# Computed volumes per atom of crystals that contain rhodium

We calculated the volumes per atom of 7 crystals that contain rhodium with PBEsol, using the unnamed plane-wave code, and the results are collected in the table. The column for mean atomic mass is determined by the formula alone, not by the calculations.

| crystal | structure | volume per atom (Å³) | mean atomic mass (u) |
|---|---|---|---|
| Zr2AuRhSn2 | R3m | 21.347 | 120 |
| TaPd3Rh5 | Imm2 | 14.165 | 113 |
| Pt3Rh5 | I4/mmm | 14.064 | 137 |
| ScRh3C | Pm-3m | 13.240 | 73 |
| Ta4Co6CuRh | Cm | 12.724 | 104 |
| Al3CoRhRu | Amm2 | 12.563 | 57 |
| MgNi2RhC | P4/mmm | 11.477 | 51 |

Of all the crystals listed, Zr2AuRhSn2 has the largest volume per atom (21.347 Å³) and MgNi2RhC the smallest (11.477 Å³). There is a tendency here: where the volume per atom is larger, the mean atomic mass is mostly higher as well. One exception is Zr2AuRhSn2 compared with Pt3Rh5. Although the volume per atom of Zr2AuRhSn2 is larger, at 21.347 Å³ against 14.064 Å³, its mean atomic mass of 120 u is lower than the 137 u of Pt3Rh5. A close match in volume per atom does not guarantee one in mean atomic mass. Ta4Co6CuRh and Al3CoRhRu, at 12.724 Å³ and 12.563 Å³, have mean atomic masses of 104 u and 57 u.